## Data on crystals that contain tellurium: shear modulus, net spin moment per atom and bulk modulus

The table below lists the shear modulus, net spin moment per atom and bulk modulus of 8 crystals that contain tellurium, calculated with PBEsol in the unnamed plane-wave code.

```
crystal	shear modulus (GPa)	net moment per atom (μB)	bulk modulus (GPa)
Mn2TeSe (C222)	10.25	0.00	46
Sm2TeS2 (P-3m1)	19.90	2.00	51
MnTe (rock salt)	32.63	2.12	54
SrMnTeO6 (P312)	50.52	0.33	106
MnGaInTe4 (I-4)	15.48	0.71	30
Sr2CuTeO6 (I4/m)	49.10	0.10	126
Cr2CdTe4 (spinel)	19.92	0.85	57
MnCd3Te4 (P-43m)	13.26	0.62	42
```

In this set of crystals, the shear modulus does not follow the net spin moment per atom in any clear way. The net spin moment per atom ranges from 0.00 μB for Mn2TeSe to 2.12 μB for MnTe.